Calculated values: Young's modulus and volume per atom of crystals of two elements

Listed here are 7 crystals of two elements together with their Young's modulus and volume per atom. All values were obtained from bond-order calculations carried out in LAMMPS.

| crystal | structure | Young's modulus (GPa) | volume per atom (Å³) |
|---|---|---|---|
| CdTe | wurtzite | 41.48 | 34.1 |
| GaAs | wurtzite | 103.80 | 22.7 |
| ZnTe | wurtzite | 57.40 | 27.4 |
| ZnTe | zinc blende | 56.24 | 27.4 |
| CdTe | zinc blende | 41.38 | 34.1 |
| CdSe | zinc blende | 49.69 | 27.6 |
| CdTe | P3_121 | 35.54 | 30.5 |

In most cases, a crystal with a higher Young's modulus than another has the smaller volume per atom of the two. The tendency does not hold for CdTe (wurtzite) and CdTe (P3_121): CdTe (wurtzite) has the higher Young's modulus of the two, 41.48 GPa against 35.54 GPa, but its volume per atom, 34.1 Å³, is larger than that of CdTe (P3_121), 30.5 Å³.

Averaged over the 4 crystals that contain cadmium, the Young's modulus is 42.02 GPa. The remaining crystals give a mean of 72.48 GPa. Among these crystals, GaAs shows the highest Young's modulus (103.80 GPa), while CdTe (P3_121) shows the lowest (35.54 GPa).